Computed values of volumes per atom for crystals that contain zirconium

Listed in the table are the volumes per atom of 13 crystals that contain zirconium, computed with SevenNet-l3i5+D3(BJ) using the SevenNet 0.13.0 code. Unlike the other columns, the mean atomic mass needs no calculation of this kind, since it is fixed by the formula.

\begin{tabular}{lrrr}
\hline
crystal & structure & mean atomic mass (u) & volume per atom (Å³) \\
\hline
ZrHf2Se6 & R-3 & 102.45 & 24.575 \\
BaZrHfPbO6 & Pmmm & 71.02 & 14.655 \\
ZrHf3O8 & Pmm2 & 62.89 & 11.149 \\
Zr2SeS3 & P3m1 & 59.60 & 22.850 \\
ZrHfO4 & P-4m2 & 55.62 & 11.268 \\
ZrHfSn2O8 & C222 & 52.93 & 14.201 \\
ZrHf2SiO8 & I-4m2 & 50.36 & 12.116 \\
Sr2ZrSnO6 & P4mm & 48.12 & 14.111 \\
BaCaZr2O6 & I-42m & 45.59 & 14.154 \\
SrCaZr2O6 & P4/mmm & 40.61 & 14.374 \\
Zr2SiGeO8 & Pmm2 & 34.26 & 10.536 \\
Zr2SiGeO8 & I-4 & 34.26 & 10.329 \\
ZrSiGe2O8 & Immm & 32.71 & 10.044 \\
\hline
\end{tabular}

A higher mean atomic mass and a larger volume per atom tend to go together in these crystals, even if not every crystal fits the pattern. Not every pair follows this pattern. Compare ZrHf3O8 and SrCaZr2O6: ZrHf3O8 has the higher mean atomic mass, 62.89 u to 40.61 u, and still its volume per atom, 11.149 Å³, is smaller than the 14.374 Å³ of SrCaZr2O6.